## Effective electron mass, band gap, density and mean nearest-neighbour distance of crystals that contain lithium

Calculated data: effective electron mass, band gap, density and mean nearest-neighbour distance of 9 crystals that contain lithium. Method: PBE+D3(BJ). Program: VASP.

| crystal | electron mass (mₑ) | band gap (eV) | density (g/cm³) | mean nearest-neighbour distance (Å) |
|---|---|---|---|---|
| Li2H2SeO (Pm) | 0.39 | 2.0 | 2.6 | 1.4634 |
| LiH4C3N3O4 (P-1) | 2.95 | 4.6 | 1.8 | 1.2056 |
| LiAlBr4 (P-4m2) | 0.22 | 0.7 | 4.0 | 2.4853 |
| Li2CuBr2Cl (P3m1) | 0.36 | 2.2 | 4.1 | 2.5923 |
| LiS2ClO2 (Imm2) | 2.12 | 1.9 | 1.9 | 1.7544 |
| Li4I3Cl (P3m1) | 0.39 | 4.4 | 3.3 | 2.5647 |
| LiInP2O6 (C2) | 0.67 | 1.9 | 3.9 | 1.6923 |
| Li2Bi2SO3 (Imm2) | 1.16 | 1.4 | 5.7 | 2.2509 |
| LiAsBr4 (C2/m) | 0.54 | 1.9 | 4.2 | 2.6583 |

LiAsBr4 has the largest mean nearest-neighbour distance in the table, 2.6583 Å. LiH4C3N3O4 has the smallest mean nearest-neighbour distance, 1.2056 Å. There is a tendency here. Crystals with a higher density usually have a larger mean nearest-neighbour distance. An example that breaks the trend is Li2Bi2SO3, whose density of 5.7 g/cm³ is higher than the 4.1 g/cm³ of Li2CuBr2Cl, but whose mean nearest-neighbour distance of 2.2509 Å is smaller than the 2.5923 Å of Li2CuBr2Cl.